For 10 crystals of four elements, the volume per atom and formation energy were obtained from PBEsol calculations carried out with GPAW 26.7.0, and the results are collected in the following table. The mean atomic mass is obtained from the formula, not from the computational results.

<table>
<tr><th>crystal</th><th>volume per atom (Å³)</th><th>mean atomic mass (u)</th><th>formation energy (eV/atom)</th></tr>
<tr><td>Mg2SiGeN4 (Pc)</td><td>11.279</td><td>26</td><td>−0.953</td></tr>
<tr><td>HfNbSi2C4 (P3m1)</td><td>12.581</td><td>47</td><td>0.077</td></tr>
<tr><td>Ti2TaNbC4 (P4/mmm)</td><td>10.494</td><td>52</td><td>−0.829</td></tr>
<tr><td>Zr2ZnAl2Ni (C2/m)</td><td>16.466</td><td>60</td><td>−0.438</td></tr>
<tr><td>GaCdSbS4 (I-4)</td><td>24.578</td><td>62</td><td>−0.385</td></tr>
<tr><td>Hf3Ta3Al6C10 (P-3m1)</td><td>11.418</td><td>62</td><td>−0.460</td></tr>
<tr><td>HfSnSO2 (P4/mmm)</td><td>17.013</td><td>72</td><td>−1.923</td></tr>
<tr><td>AlGaInAs3 (Pc)</td><td>24.556</td><td>73</td><td>−0.300</td></tr>
<tr><td>Ni3Pd3SiGe2 (Pm)</td><td>13.083</td><td>74</td><td>−0.505</td></tr>
<tr><td>ReSnTe2S2 (Imm2)</td><td>27.073</td><td>104</td><td>−0.261</td></tr>
</table>

A higher mean atomic mass is usually accompanied by a larger volume per atom in this table. Not every pair follows the trend. Ni3Pd3SiGe2, whose mean atomic mass is higher than that of GaCdSbS4 (74 u versus 62 u), has a volume per atom of 13.083 Å³, which is smaller than the 24.578 Å³ found for GaCdSbS4. A similar mean atomic mass does not imply a similar volume per atom: HfSnSO2 and AlGaInAs3 have mean atomic masses of 72 u and 73 u but volumes per atom of 17.013 Å³ and 24.556 Å³. Not every crystal considered here is necessarily one that can be made, because calculations of this kind do not show this, and some exist only on paper.